Point defects in crystals that contain lithium and their change in volume per atom and distance to the site's neighbours

The table below lists change in volume per atom and distance to the site's neighbours for 6 point defects in crystals that contain lithium, all calculated with rSCAN in VASP.

```
crystal    crystal structure                                             defect  change in volume (%)  mean distance to neighbours (Å)
LiYZrHf                 P3m1                                             25% Ta                  -2.1                           3.1524
Li5GaTeN2             P4/mmm                         Sb-doped, cell of 36 atoms                  -1.1                           2.9010
NaLiPd6                 C2/m    16.7% Pt, +2% biaxial strain in the (001) plane                   0.3                           2.7586
LiAl2Pd              Heusler                         Ag-doped, cell of 32 atoms                   1.1                           2.6705
LiVO3                    R-3                                             25% Pb                  14.1                           2.4724
LiC                     Immm  6.25% Mg, −1.5% biaxial strain in the (100) plane                  -0.9                           2.1647
```

In this set the distance to the site's neighbours is largest for LiYZrHf with 25% Ta (3.1524 Å) and smallest for LiC with 6.25% Mg (2.1647 Å). A larger change in volume per atom goes, on the whole, with a smaller distance to the site's neighbours. Against the trend, Ag-doped LiAl2Pd combines a larger change in volume per atom than LiC with 6.25% Mg (1.1 % versus -0.9 %) with a larger distance to the site's neighbours (2.6705 Å versus 2.1647 Å).